**Calculated distance to the site's neighbours and change in volume per atom for point defects in crystals that contain niobium**

This entry holds the distance to the site's neighbours and change in volume per atom of 18 point defects in crystals that contain niobium, as calculated with PBE+D3(BJ) in the unnamed plane-wave code.

| crystal | crystal structure | defect | mean distance to neighbours (Å) | change in volume (%) |
|---|---|---|---|---|
| NbMo3S8 | Imm2 | 3.12% N | 2.002 | -0.17 |
| LuNbSe4 | P-6m2 | Ti-doped, −1% biaxial strain in the (0001) plane, cell of 24 atoms | 2.596 | -0.20 |
| NbSeS | Pm | 25% Bi | 2.800 | 8.79 |
| NbWSe2S2 | P3m1 | 12.5% Bi | 3.022 | 1.52 |
| NbWSe4 | P-6m2 | 6.25% Cl | 2.483 | -1.74 |
| Ta3NbSeS7 | P3m1 | Cl-doped, cell of 48 atoms | 2.562 | 0.14 |
| NbWTeSe3 | P3m1 | Sb-doped, cell of 24 atoms | 2.850 | 0.13 |
| NbMoSe2S2 | P-6m2 | 12.5% Cl | 2.457 | -1.41 |
| TiNbW2Se4S4 | P-6m2 | 25% Sb | 2.905 | 0.55 |
| NbWTeS3 | P3m1 | Cl-doped, cell of 24 atoms | 2.513 | 1.89 |
| NbWTe4 | Cm | I-doped, cell of 36 atoms | 2.768 | 0.29 |
| Nb2WMoS8 | Pmm2 | Se-doped, cell of 24 atoms | 2.561 | 0.88 |
| HfNbS4 | P-3m1 | V-doped, cell of 24 atoms | 2.438 | -0.47 |
| NbW3Te8 | Pm | In-doped, cell of 48 atoms | 2.963 | 1.30 |
| NbI2O | C2 | 12.5% Ta | 1.943 | -0.11 |
| NbWTe2Se2 | P-6m2 | Br-doped, cell of 24 atoms | 2.628 | 0.00 |
| NbMoSe4 | Pmma | S-doped, cell of 24 atoms | 2.428 | -0.58 |
| Nb2SeS3 | P3m1 | 8.33% Ta | 2.523 | -0.05 |

There is a tendency for change in volume per atom and distance to the site's neighbours to go up together, with some exceptions. Cl-doped NbWTeS3 and Sb-doped NbWTeSe3 go against this tendency. Cl-doped NbWTeS3 has the larger change in volume per atom (1.89 % against 0.13 %), yet its distance to the site's neighbours is smaller (2.513 Å against 2.850 Å). Among the 9 crystals that contain tungsten, the mean distance to the site's neighbours is 2.744 Å, compared with 2.417 Å for the remaining ones. NbWSe2S2 with 12.5% Bi has the largest distance to the site's neighbours here, at 3.022 Å, and NbI2O with 12.5% Ta the smallest, at 1.943 Å.